VASP 6.6.1 calculations with PBE gave the volume per atom and density of the 7 crystals of space group C2/m that contain nitrogen set out in the table. The mean atomic mass is not a calculated result. It follows directly from the formula.

| crystal | mean atomic mass (u) | volume per atom (Å³) | density (g/cm³) |
|---|---|---|---|
| Zr2Hf5N7 | 84 | 11.80 | 11.8 |
| HfMo2N3 | 69 | 10.70 | 10.7 |
| Ga3InN4 | 48 | 10.93 | 7.2 |
| Sc2InN3 | 41 | 12.04 | 5.7 |
| Sc2GaN3 | 34 | 11.00 | 5.1 |
| Sc2AlN3 | 26 | 10.60 | 4.2 |
| Sc2BN3 | 24 | 10.65 | 3.7 |

The highest density in the table belongs to Zr2Hf5N7 (11.8 g/cm³), and the lowest to Sc2BN3 (3.7 g/cm³). There is not a single exception here: each crystal holds the same place in the order of mean atomic mass as in the order of density. In the series Sc2BN3 3.7 g/cm³, Sc2AlN3 4.2 g/cm³, Sc2GaN3 5.1 g/cm³, Sc2InN3 5.7 g/cm³, only one element is swapped for the next one down its group, and the density increases at every step. Averaged over the 4 crystals that contain scandium, the density is 4.7 g/cm³. For the remainder the average is 9.9 g/cm³.